# Films with (111) faces: surface energy and density of states near the Fermi level

Below are 7 films with (111) faces with their surface energy and density of states near the Fermi level, all computed with r2SCAN using the unnamed code.

| crystal | crystal structure | film | surface energy (J/m²) | DOS within 0.2 eV of the Fermi level (states/eV per atom) |
|---|---|---|---|---|
| Al2Au(111) | antifluorite | 10.4 Å | 1.2 | 0.482 |
| HfRh3(111) | Cu3Au type | 6.7 Å | 2.4 | 1.011 |
| AcH2(111) | fluorite | 10.1 Å | 0.6 | 0.195 |
| Mo(111) | bcc | 6.3 Å | 3.4 | 1.016 |
| TiH2(111) | fluorite | 12.8 Å | 1.4 | 0.625 |
| V(111) | bcc | 3.4 Å | 2.7 | 0.926 |
| CoSi2(111) | fluorite | 12.4 Å | 1.7 | 0.491 |

In this table, a higher density of states near the Fermi level usually comes with a higher surface energy. Not every pair fits. Although the density of states near the Fermi level of HfRh3(111) is higher than that of V(111) (1.011 states/eV per atom, 0.926 states/eV per atom), its surface energy, 2.4 J/m², is lower than the 2.7 J/m² of V(111). Mo(111) has the highest surface energy in the table (3.4 J/m²), and AcH2(111) has the lowest surface energy (0.6 J/m²).